For 10 crystals that contain platinum, the table gives the volume per atom, formation energy and density as calculated with MACE-MPA-0 in MACE. The mean atomic mass comes from the formula alone, not from the calculations.

```
crystal            mean atomic mass (u)  volume per atom (Å³)  formation energy (eV/atom)  density (g/cm³)
CuPt7 (Fm-3m)                    178.64                15.207                     -0.0738           19.508
PtBiTe (P2_13)                   177.22                25.902                     -0.3679           11.361
NiPt (P2)                        126.89                13.551                     -0.0579           15.549
CuAgPtSn (F-43m)                 121.30                16.903                     -0.1167           11.917
Pd5PtSn8 (P2/m)                  119.78                22.087                     -0.4493            9.005
FePd6Pt (P4/mmm)                 111.18                15.061                     -0.0754           12.258
HfCoPtSi2 (I-4m2)                 97.73                14.553                     -0.7905           11.152
PdPtSi2 (Pmc2_1)                  89.42                14.983                     -0.6171            9.910
Ni4Pt4Si5Ge3 (Pm)                 85.84                14.346                     -0.5135            9.936
NiPtSi2 (Pmc2_1)                  77.49                13.709                     -0.5788            9.386
```

The highest formation energy belongs to NiPt (-0.0579 eV/atom), the lowest formation energy to HfCoPtSi2 (-0.7905 eV/atom). A higher formation energy generally goes with a higher density. Pd5PtSn8 and HfCoPtSi2 run against this tendency. Pd5PtSn8 has the higher formation energy, -0.4493 eV/atom against -0.7905 eV/atom, but its density, 9.005 g/cm³, is lower than the 11.152 g/cm³ of HfCoPtSi2. Of the crystals in the table, 4 contain silicon. Their mean formation energy is -0.6250 eV/atom, against -0.1902 eV/atom for the remaining ones.